The table below lists the calculated distance to the site's neighbours, density of states near the Fermi level and change in volume per atom of 9 point defects in crystals that contain germanium, obtained with PBEsol in GPAW.

\begin{tabular}{lrrrrr}
\hline
crystal & crystal structure & defect & mean distance to neighbours (Å) & DOS within 0.4 eV of the Fermi level (states/eV per atom) & change in volume (\%) \\
\hline
Ti5Ge3 & P6\_3/mcm & 10\% V & 2.5971 & 0.718 & -1.53 \\
LaRu3SiGe & P-6c2 & 16.7\% As & 2.4518 & 0.801 & 0.06 \\
Ge & diamond & P-doped, cell of 54 atoms & 2.4377 & 0.083 & 0.17 \\
GeSn & zinc blende & 6.25\% P & 2.6257 & 0.137 & 0.27 \\
LiTlGe & P6\_3mc & 12.5\% Sn & 3.0454 & 0.251 & 0.49 \\
WSiGe & P4/nmm & As-doped, cell of 24 atoms & 2.6705 & 0.222 & 0.90 \\
MoGe2 & Pnma & 6.25\% Sb & 2.8431 & 0.161 & 1.82 \\
VGe3 & Pm-3n & 25\% Hf & 2.9098 & 0.688 & 3.89 \\
Ge7C & P3m1 & 14.3\% Bi & 2.7340 & 0.278 & 10.92 \\
\hline
\end{tabular}

If the crystals are sorted by change in volume per atom, the density of states near the Fermi level column does not follow in any clear way. At the top of the range stands LaRu3SiGe with 16.7% As, with a density of states near the Fermi level of 0.801 states/eV per atom. At the bottom stands P-doped Ge, with 0.083 states/eV per atom.